## Results for crystals of space group P3m1 that contain sulfur: formation energy and lattice parameter a

The table below lists the formation energy and lattice parameter a of 8 crystals of space group P3m1 that contain sulfur, calculated with SevenNet-l3i5 in SevenNet 0.13.0.

```
crystal    formation energy (eV/atom)   a (Å)
MgHg2S3                       -0.5468  4.1810
MgCd2S3                       -0.8948  4.1459
Mg8SeS7                       -1.3960  4.0589
MgZn2HgS4                     -0.7679  3.9883
K2Pb2CS                        0.1463  3.9278
MgZn2S3                       -1.0108  3.9088
NaGaSO                        -0.9210  3.4497
GaAuSO                        -0.3556  3.3325
```

Here the formation energy varies without clear regard to the lattice parameter a. The series MgZn2S3 3.9088 Å, MgCd2S3 4.1459 Å, MgHg2S3 4.1810 Å differs in only one element, taken from successive rows of the same group. The lattice parameter a rises at each step. The formation energy of K2Pb2CS is 0.1463 eV/atom and that of MgZn2S3 is -1.0108 eV/atom, a clear difference, even though their lattice parameter a is nearly equal at 3.9278 Å and 3.9088 Å. Among these crystals, MgHg2S3 has the largest lattice parameter a, at 4.1810 Å, and GaAuSO the smallest, at 3.3325 Å.